## Calculated band gap and volume per atom of crystals that contain tin

Calculations with PBEsol, run in ABINIT 10.8.3, supply the band gap and volume per atom of the 16 crystals that contain tin in the table.

```
crystal	structure	band gap (eV)	volume per atom (Å³)
SnSe	rock salt	0.000	26.268
SnPb7	P3m1	0.000	40.482
BeHgSn2As4	I-4	0.000	24.836
BaSrTiSnO6	I-4	3.041	12.928
BeCuSn2As4	I-4	0.000	22.667
Ca3Ga3Ge2SnH3	R3	0.355	17.855
Si2GeSn	P3m1	0.000	23.891
MgSnO3	R-3	2.685	11.385
MgSnB2O6	R-3	3.806	9.635
GeSnO4	Pnc2	1.300	10.603
CaSnO3	cubic perovskite	1.639	13.059
Si7GeSnC7	P3m1	0.000	11.949
SiSn3C4	P-43m	1.633	14.323
NaSn	P4/mmm	0.000	25.410
SnSe	NiAs type	0.000	26.653
KSnAs	P6_3mc	0.387	30.976
```

SnPb7 has the largest volume per atom in the table, 40.482 Å³, and MgSnB2O6 the smallest, 9.635 Å³. On the whole, the volume per atom falls as the band gap rises: where the band gap is larger, the volume per atom is mostly smaller. Compare KSnAs with BeCuSn2As4: the band gap of KSnAs, 0.387 eV, exceeds that of BeCuSn2As4, 0.000 eV, yet the volume per atom of KSnAs, 30.976 Å³, is larger than the 22.667 Å³ of BeCuSn2As4. Another pair runs against the tendency. Although Ca3Ga3Ge2SnH3 shows the larger band gap (0.355 eV, compared with 0.000 eV for Si7GeSnC7), its volume per atom of 17.855 Å³ is larger than that of Si7GeSnC7 (11.949 Å³). Averaged over the 5 crystals that contain oxygen, the volume per atom comes to 11.522 Å³, compared with 24.119 Å³ for the rest.